**Volume per atom, maximum zone-centre phonon frequency without LO shift, degree of spin polarisation near the Fermi level and maximum atomic spin moment of crystals that contain iron**

Calculated values, PBEsol in VASP 6.6.1: volume per atom, maximum zone-centre phonon frequency without LO shift, degree of spin polarisation near the Fermi level and maximum atomic spin moment for 12 crystals that contain iron, one row per crystal.

| crystal | volume per atom (Å³) | max. phonon at Γ, no LO shift (cm⁻¹) | degree of spin polarisation (%) | max. spin moment of an atom (μB) |
|---|---|---|---|---|
| FeCoPd2 (Heusler) | 13.14 | 197.38 | 87.1 | 3.1 |
| FeCoO2 (P4/mmm) | 9.36 | 432.60 | 74.4 | 3.7 |
| FeNiF4 (Cmmm) | 11.45 | 436.04 | 100.0 | 3.8 |
| FeNi5 (Pmmm) | 10.51 | 297.00 | 70.5 | 2.6 |
| FeOs2Sn (Heusler) | 14.80 | 216.04 | 23.9 | 3.0 |
| Fe2Si (P-3m1) | 10.41 | 375.62 | 52.4 | 2.5 |
| SrFe2Bi2 (I4/mmm) | 23.26 | 216.71 | 3.1 | 2.5 |
| InFeO3 (cubic perovskite) | 10.46 | 621.29 | 52.2 | 2.5 |
| ThFe2 (cubic Laves) | 15.86 | 254.00 | 53.7 | 1.7 |
| MnFe2Co (P4mm) | 10.87 | 305.38 | 49.2 | 2.5 |
| FeNi2 (CdI2 type) | 10.62 | 298.50 | 51.3 | 2.4 |
| NaFe2Sb2 (I4/mmm) | 20.50 | 277.05 | 4.2 | 2.1 |

- InFeO3 has the highest maximum zone-centre phonon frequency without LO shift in the table (621.29 cm⁻¹), and FeCoPd2 has the lowest maximum zone-centre phonon frequency without LO shift (197.38 cm⁻¹).
- On the whole the maximum zone-centre phonon frequency without LO shift falls as the volume per atom rises, with some exceptions.
- FeNiF4 and FeNi5 do not fit the trend: volume per atom 11.45 Å³ against 10.51 Å³, yet maximum zone-centre phonon frequency without LO shift 436.04 cm⁻¹ against 297.00 cm⁻¹, so the maximum zone-centre phonon frequency without LO shift of FeNiF4 is higher.
- Similar volume per atom, different maximum zone-centre phonon frequency without LO shift: InFeO3 has 10.46 Å³ and 621.29 cm⁻¹, FeNi2 has 10.62 Å³ and 298.50 cm⁻¹.